Calculated maximum shift of a host atom, outward shift of the neighbours and gap between filled and empty levels of point defects in crystals that contain oxygen

The 7 point defects in crystals that contain oxygen in the following table are characterised by their maximum shift of a host atom, outward shift of the neighbours and gap between filled and empty levels, each value being the result of a calculation with r2SCAN+D3(BJ) in the unnamed plane-wave code.

```
crystal      crystal structure                                                                defect  max. shift of a host atom (Å)  mean outward shift of neighbours (Å)  gap between filled and empty levels (eV)
YInCdO4                    R3m                                          In vacancy, cell of 27 atoms                           0.51                                 0.374                                      0.11
MgZnO2                    P3m1  Zn vacancy, +2% biaxial strain in the (0001) plane, cell of 35 atoms                           0.45                                 0.229                                      0.00
ScAlGa2O6                   R3                                          Al vacancy, cell of 39 atoms                           0.38                                 0.222                                      0.63
Y3Sc2Al3O12              Ia-3d                                    Y-on-Sc antisite, cell of 80 atoms                           0.12                                 0.111                                      4.90
Ca2PtO4                   Pbam                                   Pt-on-Ca antisite, cell of 28 atoms                           0.31                                 0.002                                      1.03
AlGaIn2O6                P-6m2                                   Ga-on-In antisite, cell of 30 atoms                           0.13                                -0.133                                      2.46
Cu2SO4                    Fddd                                           O vacancy, cell of 27 atoms                           0.28                                -0.278                                      1.41
```

Among these crystals the maximum shift of a host atom is largest for the In vacancy in YInCdO4, at 0.51 Å, and smallest for the Y-on-Sc antisite in Y3Sc2Al3O12, at 0.12 Å. A tendency can be seen between the two properties, in that a larger maximum shift of a host atom usually comes with a smaller gap between filled and empty levels. A departure from this tendency is seen for the In vacancy in YInCdO4 and the Zn vacancy in MgZnO2. Of the two, the In vacancy in YInCdO4 has the larger maximum shift of a host atom, 0.51 Å compared with 0.45 Å, whereas its gap between filled and empty levels, 0.11 eV, is larger than the 0.00 eV of the Zn vacancy in MgZnO2. Averaged over the 3 crystals that contain aluminium, the maximum shift of a host atom comes to 0.21 Å, compared with 0.39 Å for the remainder.